### Mean nearest-neighbour distance and lattice parameter c for a set of crystals of space group P4/mmm that contain carbon

Listed below are the mean nearest-neighbour distance and lattice parameter c of 17 crystals of space group P4/mmm that contain carbon. None of the values is taken from experiment: each was calculated with PBEsol, with CP2K 2026.2 used for the runs.

```
crystal    mean nearest-neighbour distance (Å)  c (Å)
ZrTaCN                                  2.2323   4.46
Ti2CN                                   2.1242   4.25
TaVC2                                   2.1452   4.29
TiNbC2                                  2.1862   4.37
TaNbC2                                  2.2143   4.43
TiTaCN                                  2.1616   4.33
TaMoCN                                  2.1631   4.42
Zr2Hf2C                                 2.4507   4.67
CeMo2Si2C                               2.2771   5.32
HfTiC2                                  2.2308   4.46
ZrVC2                                   2.1964   4.39
ZrTaC2                                  2.2728   4.55
ZrNbCN                                  2.2561   4.55
HfTaC2                                  2.2495   4.50
ZrHfC2                                  2.3243   4.65
TiTaC2                                  2.1763   4.35
HfTaCN                                  2.2150   4.43
```

A tendency can be seen in the table: where the lattice parameter c is larger, the mean nearest-neighbour distance is usually larger too. The trend does not hold for TaMoCN and TiNbC2: although TaMoCN has the larger lattice parameter c of the two (4.42 Å against 4.37 Å), its mean nearest-neighbour distance of 2.1631 Å is smaller than the 2.1862 Å of TiNbC2. Of the crystals listed, Zr2Hf2C has the largest mean nearest-neighbour distance (2.4507 Å), while Ti2CN has the smallest mean nearest-neighbour distance (2.1242 Å). The series TiTaCN 2.1616 Å, ZrTaCN 2.2323 Å, HfTaCN 2.2150 Å may be considered. A single element is replaced by the next one down its group each time, yet no steady trend in mean nearest-neighbour distance is found.